Table of surface energy and mean nearest-neighbour distance for films with (10-10) faces

Below are the surface energy and mean nearest-neighbour distance of 11 films with (10-10) faces. Every value was computed with MEAM using LAMMPS.

| crystal | crystal structure | film | surface energy (J/m²) | mean nearest-neighbour distance (Å) |
|---|---|---|---|---|
| Al(10-10) | P6_3/mmc | 4.9 Å | 0.6 | 2.770 |
| MgAl(10-10) | R-3m | 7.0 Å | 0.7 | 2.868 |
| TiAl3Ni2(10-10) | P-3m1 | 9.7 Å | 1.2 | 2.506 |
| NiPd(10-10) | P-3m1 | 4.7 Å | 1.3 | 2.477 |
| Pt(10-10) | hcp | 4.8 Å | 1.3 | 2.666 |
| Cu5Pt(10-10) | P-3m1 | 9.1 Å | 1.4 | 2.509 |
| Y(10-10) | hcp | 9.3 Å | 1.6 | 3.584 |
| AlN(10-10) | wurtzite | 16.2 Å | 1.6 | 1.885 |
| Co2Pd(10-10) | P6_3/mmc | 14.5 Å | 2.0 | 2.456 |
| Ti(10-10) | hcp | 20.1 Å | 2.3 | 2.869 |
| CoPt(10-10) | R-3m | 5.5 Å | 2.4 | 2.528 |

We see no consistent pattern between the surface energy and the mean nearest-neighbour distance among these entries.